Point defects in crystals that contain titanium: maximum atomic spin moment and maximum gap near the Fermi level

The table below gathers 7 point defects in crystals that contain titanium and gives their maximum atomic spin moment and maximum gap near the Fermi level, all calculated with HSE03 in VASP. Before these calculations, the crystal structures had been relaxed with a different method, r2SCAN.

```
crystal     crystal structure                                      defect  max. spin moment of an atom (μB)  max. gap near the Fermi level (eV)
TiZn2O4                P4_322                  Sb-doped, cell of 28 atoms                             0.594                                3.02
BaSr2Ti3O9              P-3m1  Ti vacancy (site 1 of 2), cell of 29 atoms                             0.579                                1.01
TiNbSbO6                  P-1                                     8.33% N                             0.574                                1.72
KLaTi2O6               P4/mmm                   N-doped, cell of 40 atoms                             0.570                                1.44
TiSiC2                   P3m1                                     6.25% B                             0.378                                0.83
TiO2                 I4_1/amd                  Mg-doped, cell of 30 atoms                             0.340                                2.71
Sr3HfTi2O9              P-3m1                  Bi-doped, cell of 30 atoms                             0.248                                1.53
```

Knowing the maximum atomic spin moment of a crystal here says little about its maximum gap near the Fermi level, as the two do not follow each other in any clear way.